Crystals that contain sulfur: density, mean nearest-neighbour distance and formation energy

The table below lists density, mean nearest-neighbour distance and formation energy for 11 crystals that contain sulfur, all calculated with LDA in GPAW.

| crystal | structure | density (g/cm³) | mean nearest-neighbour distance (Å) | formation energy (eV/atom) |
|---|---|---|---|---|
| ZrPbS3 | Pnma | 5.9 | 2.55 | -1.27 |
| Al2HgS4 | I-4 | 4.2 | 2.29 | -0.95 |
| MgHgS2 | P-4m2 | 5.2 | 2.45 | -0.90 |
| Zn3SeS2 | Cc | 4.8 | 2.31 | -0.83 |
| ZnGa2Se2S2 | Cmm2 | 4.8 | 2.33 | -0.71 |
| SiSeS | Pc | 3.4 | 2.18 | -0.55 |
| Ga2In2Se3S | P3m1 | 5.3 | 2.50 | -0.53 |
| WTeS | R3m | 9.4 | 2.50 | -0.52 |
| In4TeSeS2 | P3m1 | 5.5 | 2.61 | -0.47 |
| GeS2 | CdI2 type | 4.1 | 2.39 | -0.37 |
| HS | zinc blende | 2.7 | 1.87 | 0.51 |

In most cases, a crystal whose mean nearest-neighbour distance is larger also has a higher density. Against the trend, In4TeSeS2 combines a larger mean nearest-neighbour distance than WTeS (2.61 Å versus 2.50 Å) with a lower density (5.5 g/cm³ versus 9.4 g/cm³). Between HS, at 2.7 g/cm³, and WTeS, at 9.4 g/cm³, lie all other densities of the table.